**Computed volume per atom and formation energy for crystals that contain tin**

We calculate volume per atom and formation energy for 14 crystals that contain tin with rev-vdW-DF2, running CP2K, and list the results below. The column of mean atomic mass comes from the chemical formula alone.

| crystal | structure | volume per atom (Å³) | mean atomic mass (u) | formation energy (eV/atom) |
|---|---|---|---|---|
| WSnTe4 | Pmn2_1 | 31.0 | 135 | -0.007 |
| BaSn5 | P6/mmm | 31.5 | 122 | -0.341 |
| LaRhSn3 | I4mm | 26.2 | 120 | -0.535 |
| Si2SnTe8C | P3m1 | 57.1 | 101 | 0.742 |
| GeSnTeSe | P-6m2 | 34.9 | 99 | -0.166 |
| CsSnBr3 | Pnma | 37.3 | 98 | -1.553 |
| Pd2SiSn | Pmn2_1 | 17.7 | 90 | -0.401 |
| Sn2SeS | R-3m | 27.0 | 87 | -0.518 |
| ZnCu2SnSe2S2 | P1 | 22.2 | 67 | -0.443 |
| MgSnSeS | P4/mmm | 23.8 | 64 | -0.820 |
| Zr2PtSnS8 | C2/m | 22.3 | 63 | -1.071 |
| Si6Ge3Sn2C | Cm | 21.7 | 53 | 0.285 |
| Si2SnC | Cm | 17.8 | 47 | 0.351 |
| Si3SnC2 | Cm | 16.3 | 38 | 0.571 |

- The formation energy spans from -1.553 eV/atom for CsSnBr3 to 0.742 eV/atom for Si2SnTe8C.
- For this set, knowing the volume per atom tells us little about the formation energy.
- The 4 crystals that contain carbon have a mean formation energy of 0.487 eV/atom. The others average -0.586 eV/atom.

Some of these crystals exist only on paper, and calculations like these do not show which of them can be made.